For 10 crystals of space group P4/mmm, the table gives the density of states near the Fermi level and net spin moment per atom as calculated with SCAN in VASP. We relax the crystal structures with PBEsol before these calculations.

| crystal | DOS within 0.2 eV of the Fermi level (states/eV per atom) | net moment per atom (μB) |
|---|---|---|
| FeNi | 0.581 | 1.73 |
| Co2SiGe | 0.349 | 0.38 |
| Mn2ReSnC | 0.560 | 1.01 |
| MgCrO2 | 0.226 | 0.78 |
| Fe2CoPd5 | 0.450 | 1.29 |
| La2NiGeO6 | 0.034 | 0.19 |
| Fe6NiPt | 0.615 | 2.27 |
| Ba2MnFeO6 | 0.101 | 0.70 |
| Mn6GeSnC2 | 0.826 | 1.22 |
| Fe2NiRu | 1.303 | 1.76 |

Of all crystals in the table, Fe2NiRu has the highest density of states near the Fermi level (1.303 states/eV per atom) and La2NiGeO6 the lowest (0.034 states/eV per atom). Crystals with a higher density of states near the Fermi level mostly have a larger net spin moment per atom as well. One departure is seen for Mn6GeSnC2, whose density of states near the Fermi level of 0.826 states/eV per atom is higher than the 0.581 states/eV per atom of FeNi, while its net spin moment per atom of 1.22 μB is smaller than the 1.73 μB of FeNi. For the 3 crystals that contain oxygen, the mean density of states near the Fermi level is 0.120 states/eV per atom. For all others it is 0.669 states/eV per atom.